Using CP2K 2026.2 at the PBE level, we obtain the effective hole mass, effective electron mass and band gap of 10 crystals that contain tellurium, listed in the table. The crystal structures stem from an earlier relaxation with PBEsol.

| crystal | structure | hole mass (mₑ) | electron mass (mₑ) | band gap (eV) |
|---|---|---|---|---|
| CdTe | P6_3mc | 0.16 | 0.1 | 0.754 |
| MgZnCd4Te4Se2 | P3m1 | 0.22 | 0.1 | 0.564 |
| MgZnCd2Te4 | I-4 | 0.22 | 0.1 | 1.289 |
| Zn8Cd2TeSeS8 | Pm | 0.32 | 0.1 | 0.634 |
| CaTe | rock salt | 0.31 | 0.3 | 1.401 |
| GaTlTeSe | P4/mbm | 0.44 | 0.4 | 0.423 |
| K9Te3HF2 | P-3m1 | 0.80 | 0.4 | 2.910 |
| K9Te3H2F | P-3m1 | 0.87 | 0.5 | 3.078 |
| Cd3Te3O10 | P2_1 | 2.81 | 1.3 | 2.167 |
| KNaTeO3 | P3 | 1.80 | 1.4 | 3.426 |

In most cases a larger band gap comes with a larger effective electron mass. A case that does not fit is the comparison of MgZnCd2Te4 (band gap 1.289 eV, effective electron mass 0.1 mₑ) with GaTlTeSe (band gap 0.423 eV, effective electron mass 0.4 mₑ), where the larger band gap is accompanied by a smaller effective electron mass. Grouping the 3 crystals that contain potassium gives a mean band gap of 3.138 eV. Outside this group the mean is 1.033 eV.